**Longitudinal speed of sound, Poisson's ratio, formation energy and bulk modulus of crystals that contain sulfur**

For 10 crystals that contain sulfur, the longitudinal speed of sound, Poisson's ratio, formation energy and bulk modulus were obtained from PET-OMAD-S calculations carried out with UPET 0.3.1, and the results are collected in the following table. Such calculations leave open whether every crystal listed can be made. Some exist only on paper.

```
crystal     structure  longitudinal speed of sound (km/s)  Poisson's ratio  formation energy (eV/atom)  bulk modulus (GPa)
LiBS2           I-42d                                7.28           0.2551                     -0.8493                69.8
ScNbCS            R3m                                7.25           0.2459                     -1.1730               157.5
ZrS2           Pca2_1                                5.74           0.3098                     -1.5384                91.9
Li6ZnS4        P6_3mc                                5.02           0.3531                     -1.2174                39.6
ZnCu2PbS4      Pmn2_1                                4.24           0.3527                     -0.3806                68.2
GaAg2BSe3S         P1                                3.98           0.3452                     -0.2807                62.3
Zn3Hg3TeS5       P3m1                                3.70           0.3502                     -0.4135                60.4
Sn4TeSe2S        C2/m                                3.63           0.2987                     -0.3953                50.0
La3Te2S        I4/mmm                                3.56           0.3824                     -1.5951                61.3
Cs5KS6           Amm2                                2.70           0.3117                     -0.9936                15.7
```

At the upper end of the range of bulk moduli stands ScNbCS with 157.5 GPa, and at the lower end Cs5KS6 with 15.7 GPa. A higher bulk modulus is usually accompanied by a higher longitudinal speed of sound in this table. Not every pair follows the trend. La3Te2S, whose bulk modulus is higher than that of Li6ZnS4 (61.3 GPa versus 39.6 GPa), has a longitudinal speed of sound of 3.56 km/s, which is lower than the 5.02 km/s found for Li6ZnS4.